The table below lists the calculated mean nearest-neighbour distance and density of states near the Fermi level of 15 films with (001) faces that contain oxygen, obtained with PBEsol in VASP.

```
crystal	crystal structure	film	mean nearest-neighbour distance (Å)	DOS within 0.2 eV of the Fermi level (states/eV per atom)
Zr4SeN4O(001)	–	8 Å, Se at the surface	2.129	0.099
CdO(001)	rock salt	7.1 Å	2.345	0.162
MgNb2O5(001)	Cmcm	14.7 Å	1.935	0.283
W2Ge3O10(001)	–	7 Å, W at the surface	1.888	0.285
Li2TiNiO4(001)	–	8 Å, Ni at the surface	1.978	0.298
MoO2(001)	P4_2/mnm	4.7 Å	1.867	0.335
TiRuO4(001)	P2_1/c	9.7 Å	1.868	0.389
MnO(001)	–	11 Å, Mn at the surface	2.170	0.431
Ti3O5(001)	Cmcm	9.9 Å	1.887	0.487
Ba2RuO4(001)	I4/mmm	20.0 Å	2.198	0.575
Fe2CoO3(001)	–	13 Å, Fe at the surface	2.071	0.642
IrO2(001)	–	10 Å, Ir at the surface	1.926	0.681
Cd3Cu2O5(001)	–	12 Å, Cu at the surface	2.191	0.710
SrNiO2(001)	Cmcm	3.7 Å	1.967	0.749
CoO(001)	rock salt	8.3 Å	2.026	1.494
```

If the crystals are sorted by density of states near the Fermi level, the mean nearest-neighbour distance column does not follow in any clear way. Of all entries, CoO(001) shows the highest density of states near the Fermi level (1.494 states/eV per atom), while Zr4SeN4O(001) shows the lowest (0.099 states/eV per atom).